This report covers 7 films that contain lithium. Their ionisation energy and electron affinity were obtained from PBEsol+D3(BJ) calculations carried out in GPAW 26.7.0 and are given in the following table. The structures used here were relaxed beforehand with PBE.

```
crystal         crystal structure                    film  ionisation energy (eV)  electron affinity (eV)
LiBC5(010)                   Amm2                  15.3 Å                     5.0                    5.00
Li2AlGaO4(010)               C2/m                   7.2 Å                     5.9                    3.31
LiInSe2(010)               Pna2_1                  17.1 Å                     6.0                    4.39
LiCdAs(110)          half-Heusler                  11.2 Å                     4.3                    3.93
Li3Bi(0001)                     –  8 Å, Li at the surface                     3.1                    2.17
NaLi2Bi(0001)                   –  8 Å, Na at the surface                     2.0                    1.81
LiCuCl2(11-20)               P3m1                   5.8 Å                     4.7                    2.43
```

Crystals with a higher ionisation energy tend to have a larger electron affinity as well, although the relation is not strict. One departure from the trend concerns Li2AlGaO4(010) and LiBC5(010). With an ionisation energy of 5.9 eV, Li2AlGaO4(010) lies above LiBC5(010) at 5.0 eV, but its electron affinity, 3.31 eV, is smaller than that of LiBC5(010), 5.00 eV. Among all entries, the ionisation energy is highest for LiInSe2(010), with 6.0 eV, and lowest for NaLi2Bi(0001), with 2.0 eV.